# A table of Fermi velocity, mean nearest-neighbour distance and density of states near the Fermi level for crystals that contain antimony

The table below lists the Fermi velocity, mean nearest-neighbour distance and density of states near the Fermi level of 8 crystals that contain antimony, all calculated with PW91 in SIESTA 5.4.2.

```
crystal,mean Fermi velocity (×10⁵ m/s),mean nearest-neighbour distance (Å),DOS within 0.2 eV of the Fermi level (states/eV per atom)
LiPd2Sb (Heusler),7.7,2.776,0.419
ZnNiSb (half-Heusler),7.7,2.586,0.416
MnNiSb (half-Heusler),7.5,2.568,0.270
B2SbN (P-4m2),6.7,1.888,0.348
CuPd2Sb (P-6m2),6.6,2.670,0.462
InBSb2 (R3m),4.2,2.471,0.174
B2SbN (R3m),4.1,1.803,0.185
TiNiSb (half-Heusler),2.4,2.583,1.121
```

Crystals with a higher density of states near the Fermi level mostly have a larger mean nearest-neighbour distance as well. The trend does not hold for TiNiSb and LiPd2Sb. The density of states near the Fermi level of TiNiSb (1.121 states/eV per atom) exceeds that of LiPd2Sb (0.419 states/eV per atom), while the mean nearest-neighbour distance of TiNiSb (2.583 Å) is smaller than the 2.776 Å of LiPd2Sb.